We calculated the bulk modulus, shear modulus and formation energy for 16 crystals that contain oxygen and collected the results in the table below. The method was MACE-MPA-0, and the program was MACE 0.3.16.

```
crystal       structure  bulk modulus (GPa)  shear modulus (GPa)  formation energy (eV/atom)
Ta3NbO8          P4/mmm               301.4                 62.1                     -2.5212
HfNbSi2O8         I-4m2               203.5                 88.9                     -3.0276
Hf2GeSnO8          Cmmm               188.1                 97.9                     -2.7088
YAl2InO6             R3               175.0                 78.0                     -2.8001
ZrRuPb2O6         Fm-3m               161.7                 54.1                     -1.8455
Mg6SnO7            R-3m               140.4                 60.1                     -2.5169
CaLa2NbO6        P2_1/c               127.8                 44.1                     -3.2365
Sr2GePbO6        P4/mmm               126.3                 71.4                     -2.0216
Al4Bi3AsO12         R3m               111.2                 36.2                     -2.2013
SrPbO3             Cmcm               104.9                 50.9                     -1.8715
Y2Si2O7          P2_1/m               104.5                 57.9                     -3.3828
MgZn2HgO4          Ima2                96.5                 27.0                     -1.5091
Sr2HgB2O6          R-3m                89.5                 20.5                     -2.4034
Li4Zn2SiGeO8         Pm                87.2                 45.3                     -2.2164
Yb3SnO            Pm-3m                68.5                 54.7                     -1.8444
BaSnTeO2         P4/mmm                60.3                 22.8                     -1.1889
```

When we sorted the crystals by shear modulus, the bulk modulus mostly rose along with it: where the shear modulus was higher, the bulk modulus was usually higher too. The trend did not hold for every pair. Yb3SnO had the higher shear modulus (54.7 GPa against 36.2 GPa), yet its bulk modulus (68.5 GPa) was lower than that of Al4Bi3AsO12 (111.2 GPa).

We found a further exception when we compared Y2Si2O7 with CaLa2NbO6. The shear modulus of Y2Si2O7 was higher, at 57.9 GPa against 44.1 GPa, while its bulk modulus was lower, at 104.5 GPa against 127.8 GPa. Of all the crystals, Hf2GeSnO8 had the highest shear modulus (97.9 GPa), while Sr2HgB2O6 had the lowest (20.5 GPa).